The following table gathers 12 crystals of space group P-4m2 that contain nitrogen, together with their mean nearest-neighbour distance and density as calculated at the PBEsol level in VASP.

```
crystal     mean nearest-neighbour distance (Å)  density (g/cm³)
Pt2BrN                                   2.1604           12.420
Cr3AgN                                   2.0938            7.815
AlIn5N6                                  2.0996            6.515
ScIn5N6                                  2.1431            6.364
AlGa7N8                                  1.9370            5.786
ScGa5N6                                  1.9647            5.588
GaAsN2                                   2.0125            5.560
GaAs3N4                                  1.9818            5.340
Ti8N5                                    2.0341            5.109
AlPN2                                    1.8957            3.381
ScAl5N6                                  1.9184            3.300
Li12CrMoN8                               1.9330            2.767
```

Crystals with a larger mean nearest-neighbour distance tend to have a higher density as well. Contrary to this tendency, Ti8N5 has a larger mean nearest-neighbour distance than AlGa7N8 (2.0341 Å against 1.9370 Å), while its density is lower (5.109 g/cm³ against 5.786 g/cm³). The density ranges from 2.767 g/cm³ for Li12CrMoN8 up to 12.420 g/cm³ for Pt2BrN.